The table below gives the mean nearest-neighbour distance and bulk modulus of 8 crystals that contain mercury, calculated with PBE in VASP.

| crystal | structure | mean nearest-neighbour distance (Å) | bulk modulus (GPa) |
|---|---|---|---|
| HgTe | P3_221 | 2.7442 | 11 |
| Cd4Hg2Te5S | P3m1 | 2.7946 | 36 |
| Cd5HgTe4Se2 | P3m1 | 2.7780 | 37 |
| Cd3HgSeS3 | P3m1 | 2.5885 | 50 |
| MgHg4S5 | R3m | 2.5573 | 51 |
| CdHgS2 | P-4m2 | 2.5773 | 53 |
| ZnHgS2 | P4/mmm | 2.6603 | 75 |
| BeHgS2 | P4/mmm | 2.5752 | 83 |

On the whole, a larger mean nearest-neighbour distance goes with a lower bulk modulus. The tendency does not hold for ZnHgS2 and MgHg4S5. Here the crystal with the larger mean nearest-neighbour distance, ZnHgS2 (2.6603 Å against 2.5573 Å), has the higher bulk modulus (75 GPa against 51 GPa). Of the crystals listed, 3 contain tellurium. Their mean bulk modulus is 28 GPa, compared with 62 GPa for the others.

The calculations do not indicate whether all the crystals can be prepared, and some have so far existed only on paper.